# Calculated values for crystals that contain tungsten: effective electron mass and effective hole mass

For 8 crystals that contain tungsten, the effective electron mass and effective hole mass were computed with GPAW using r2SCAN. The values are collected in the table below. Strictly speaking, the mean atomic mass is not an outcome of the calculations but a consequence of the composition given by the formula.

| crystal | electron mass (mₑ) | mean atomic mass (u) | hole mass (mₑ) |
|---|---|---|---|
| WPbO4 (P2_13) | 3.0 | 76 | 4.2 |
| WSe3 (P-42_1m) | 1.7 | 105 | 1.1 |
| WPb2TeO8 (I-4) | 1.4 | 71 | 1.5 |
| V4WMoO16 (C2) | 0.9 | 34 | 1.9 |
| ZnCd2WN4 (Pc) | 0.7 | 66 | 1.3 |
| WSe3 (P4/ncc) | 0.7 | 105 | 0.9 |
| MgWN2 (P6_3/mmc) | 0.5 | 59 | 0.4 |
| Mg2CdWSe6 (Imm2) | 0.3 | 82 | 0.5 |

The largest effective electron mass in the table, 3.0 mₑ, belongs to WPbO4, whereas Mg2CdWSe6 has the smallest, 0.3 mₑ. Broadly speaking, effective hole mass and effective electron mass move together: the crystals whose effective hole mass is larger mostly show a larger effective electron mass. Counter to this trend, the effective hole mass of V4WMoO16 (1.9 mₑ) is larger than that of WSe3 (P-42_1m) (1.1 mₑ), and yet the effective electron mass of V4WMoO16 (0.9 mₑ) is smaller than that of WSe3 (P-42_1m) (1.7 mₑ). Splitting the table, one finds a mean effective electron mass of 1.8 mₑ among the 3 crystals that contain oxygen and of 0.8 mₑ among the others.